For this part of the report, 16 crystals of space group R32 were calculated with PBE in GPAW 26.7.0, and their densities of states near the Fermi level are given in the table. Before these calculations, all structures had been relaxed with PBEsol. Unlike the other columns, the mean atomic mass did not come from the calculations, since it follows from the formula alone.

| crystal | DOS within 0.2 eV of the Fermi level (states/eV per atom) | mean atomic mass (u) |
|---|---|---|
| Mg3S2 | 0.397 | 27 |
| YTiAl2O6 | 0.272 | 29 |
| SrTi3O6 | 0.498 | 33 |
| BaNbAl2O6 | 0.523 | 38 |
| CaZrRu2O6 | 0.610 | 43 |
| V3S2 | 1.156 | 43 |
| Ni3S2 | 0.388 | 48 |
| Fe2Co | 1.393 | 57 |
| Ti3Al2Mo3 | 1.166 | 61 |
| V2Ga3As3 | 0.606 | 67 |
| TaNb2C3 | 0.805 | 67 |
| V2In3As3 | 0.482 | 84 |
| Ti3Ta3Al2 | 1.389 | 93 |
| Ti3Al2W3 | 1.112 | 94 |
| SnSb5 | 0.554 | 121 |
| Au5Sn | 0.266 | 184 |

Sorting the crystals by density of states near the Fermi level did not bring them into any recognisable order of mean atomic mass. Of all the crystals in the table, Fe2Co had the highest density of states near the Fermi level (1.393 states/eV per atom), and Au5Sn had the lowest density of states near the Fermi level (0.266 states/eV per atom).

Calculations like these said nothing about whether the crystals can all be made. Some of them have never been more than paper structures.